Comparing mean nearest-neighbour distance, minimum optical phonon frequency and maximum zone-centre phonon frequency without LO shift across crystals that contain silver

In this example we look at 17 crystals that contain silver. For each of them the table gives the mean nearest-neighbour distance, minimum optical phonon frequency and maximum zone-centre phonon frequency without LO shift, all calculated with PET-OMAD-S using UPET.

\begin{tabular}{lrrr}
\hline
crystal & mean nearest-neighbour distance (Å) & min. optical phonon at Γ (cm⁻¹) & max. phonon at Γ, no LO shift (cm⁻¹) \\
\hline
Ag2HgSiTe4 (I-42m) & 2.6327 & 22 & 338 \\
Ag2SnPbTe4 (I-4) & 2.8090 & 16 & 166 \\
Y3Mg3CuAg2 (Amm2) & 2.8280 & 51 & 283 \\
SrAgO2 (P4/mmm) & 2.2317 & 84 & 563 \\
TaNbAg2 (P4/mmm) & 2.7569 & 90 & 200 \\
AlAg (P2\_13) & 2.6409 & 61 & 286 \\
TiTaAg2 (P-6m2) & 2.8014 & 57 & 210 \\
Ag2W3O9 (P-3m1) & 2.0411 & 65 & 864 \\
Ag2HgSnSe3S (Cm) & 2.5175 & 23 & 305 \\
MgZnAg6 (P4/mmm) & 2.8279 & 77 & 233 \\
AgAu2Sn (P-6m2) & 2.7487 & 78 & 165 \\
CuAgN (P-6m2) & 1.9711 & 91 & 538 \\
In3Ag3AuSb (Pmm2) & 2.8678 & -33 & 150 \\
AgMo (Pmma) & 2.6580 & -57 & 220 \\
Lu4Ag2AuPt (R-3m) & 2.9696 & 43 & 115 \\
InAgS2 (P3m1) & 2.4457 & 26 & 331 \\
Al2Cu3Ag3 (Pm) & 2.6261 & 68 & 268 \\
\hline
\end{tabular}

In most cases, the crystal with the larger mean nearest-neighbour distance of a pair is also the one whose maximum zone-centre phonon frequency without LO shift is lower, so one property tends to fall as the other rises. The comparison of Y3Mg3CuAg2 with AgAu2Sn goes against the trend. Although Y3Mg3CuAg2 has the larger mean nearest-neighbour distance of the two, 2.8280 Å rather than 2.7487 Å, its maximum zone-centre phonon frequency without LO shift is higher: 283 cm⁻¹ against 165 cm⁻¹. If we sort the table by mean nearest-neighbour distance, Lu4Ag2AuPt comes out on top with 2.9696 Å, and CuAgN sits at the bottom with 1.9711 Å. Before moving on, check the sign of every phonon frequency in the table. A negative entry is the usual way of writing an imaginary frequency, and such a frequency means the structure is not stable in this form.